**Net spin moment per atom outside the frozen 4f shells and formation energy for crystals of space group C2/c**

This page gathers net spin moment per atom outside the frozen 4f shells and formation energy for 15 crystals of space group C2/c. None of these numbers are measured. They come from PBE calculations run in VASP 6.6.1. Unlike the other columns, the mean atomic mass is taken from the formula and not from the calculations.

| crystal | mean atomic mass (u) | net moment per atom, without frozen 4f (μB) | formation energy (eV/atom) |
|---|---|---|---|
| NdMn2Ge9 | 75.6 | 0.00 | 0.01 |
| Ho2Co3Ge5 | 87.0 | 0.06 | −0.58 |
| Pr2Fe3B4C2 | 47.0 | 0.25 | −0.10 |
| Er2Cr3Sn5 | 108.4 | 0.00 | −0.07 |
| HoFe8Pb3 | 102.8 | 1.52 | 0.31 |
| Dy3Ni2As2P2 | 90.7 | 0.00 | −1.08 |
| Er2Mn2Cr2Ge5 | 82.9 | 0.00 | −0.30 |
| DyMn2P2 | 66.9 | 0.23 | −0.61 |
| NdFe2Ni6Ge3 | 68.8 | 0.45 | −0.31 |
| ErNi2B2 | 61.3 | 0.00 | −0.57 |
| HoNi8Ge3 | 71.0 | 0.00 | −0.40 |
| Dy2Co3Si5 | 64.2 | 0.03 | −0.78 |
| Pr2Co9Ge3 | 73.6 | 0.56 | −0.20 |
| DyCr2C2 | 58.1 | 0.00 | −0.10 |
| TbNi8Si3 | 59.4 | 0.00 | −0.57 |

Sorting by formation energy does not bring any clear order into mean atomic mass for this set. Crystals that contain iron (3 of them) have a mean formation energy of −0.03 eV/atom, whereas the other crystals average −0.44 eV/atom. HoFe8Pb3 comes out on top in formation energy, at 0.31 eV/atom, while Dy3Ni2As2P2 sits at the bottom with −1.08 eV/atom.